Calculations with PBEsol in VASP 6.6.1 gave the minimum optical phonon frequency and effective hole mass of the 6 crystals of space group P3_121 in this table.

| crystal | min. optical phonon at Γ (cm⁻¹) | hole mass (mₑ) |
|---|---|---|
| HgSe | 25.63 | 3.8 |
| CdF2 | 50.58 | 1.7 |
| B2S3 | 60.24 | 2.2 |
| ZnF2 | 73.24 | 2.9 |
| S | 109.62 | 0.9 |
| Se | 127.28 | 0.2 |

Where the effective hole mass is larger, the minimum optical phonon frequency tends to be lower. Compare ZnF2 and CdF2: ZnF2 has the larger effective hole mass (2.9 mₑ, 1.7 mₑ), but the higher minimum optical phonon frequency (73.24 cm⁻¹, 50.58 cm⁻¹).